The table below lists the density of states near the Fermi level and maximum atomic spin moment of 7 point defects in crystals that contain aluminium, as calculated with r2SCAN in VASP.

\begin{tabular}{lrrrr}
\hline
crystal & crystal structure & defect & DOS within 0.4 eV of the Fermi level (states/eV per atom) & max. spin moment of an atom (μB) \\
\hline
V3Al2WC2 & P3m1 & Mn-doped, cell of 32 atoms & 0.53 & 2.916 \\
AlFe3 & Cu3Au type & 8.33\% Pd & 0.49 & 2.631 \\
AlRu & CsCl type & 25\% Gd & 0.49 & 6.905 \\
Al3Co & P4/mmm & Mn-doped, cell of 32 atoms & 0.43 & 2.909 \\
Mn3Al10 & P6\_3/mmc & middle pair of Ga dopants, cell of 26 atoms & 0.40 & 2.130 \\
Al2CuO4 & spinel & Au-doped, cell of 28 atoms & 0.28 & 0.676 \\
Sr2AlMoO6 & Fm-3m & Ta-doped, cell of 40 atoms & 0.20 & 0.849 \\
\hline
\end{tabular}

Of the crystals in the table, Mn-doped V3Al2WC2 had the highest density of states near the Fermi level, at 0.53 states/eV per atom, and Ta-doped Sr2AlMoO6 the lowest, at 0.20 states/eV per atom. A larger maximum atomic spin moment was usually found in the crystals whose density of states near the Fermi level was higher. One exception was Mn-doped V3Al2WC2, whose density of states near the Fermi level of 0.53 states/eV per atom was higher than the 0.49 states/eV per atom of AlRu with 25% Gd, while its maximum atomic spin moment, 2.916 μB, was smaller than that of AlRu with 25% Gd, 6.905 μB.